Overview of the minimum direct gaps of crystals of three elements

Using Elk with PBE, I obtained the minimum direct gaps of 12 crystals of three elements, listed in the table below. The mean atomic mass in the table is not a result of the calculations but follows directly from the chemical formula.

| crystal | mean atomic mass (u) | minimum direct gap (eV) |
|---|---|---|
| LiSbTe2 (R-3m) | 96.0 | 0.765 |
| NaLuSe2 (R-3m) | 89.0 | 2.864 |
| B2SbAs (P3m1) | 54.6 | 0.994 |
| SrSnO3 (cubic perovskite) | 50.9 | 1.762 |
| BaTiO3 (Amm2) | 46.6 | 2.910 |
| Cs2SiF6 (Fm-3m) | 45.3 | 6.857 |
| NaInO2 (R-3m) | 42.5 | 2.002 |
| TiSnO4 (I-4m2) | 38.4 | 2.644 |
| ZnGeO3 (R-3) | 37.2 | 2.267 |
| RbNaF2 (R-3m) | 36.6 | 5.587 |
| ZrTiO4 (P4/mmm) | 33.8 | 1.442 |
| MgZnO2 (P3m1) | 30.4 | 1.744 |

Cs2SiF6 has the largest minimum direct gap in the table, at 6.857 eV, while the smallest minimum direct gap, 0.765 eV, belongs to LiSbTe2. Within this set, the minimum direct gap and the mean atomic mass vary without any evident connection. A similar minimum direct gap does not imply a similar mean atomic mass, as NaLuSe2 and BaTiO3 show: their minimum direct gaps are 2.864 eV and 2.910 eV, their mean atomic masses 89.0 u and 46.6 u.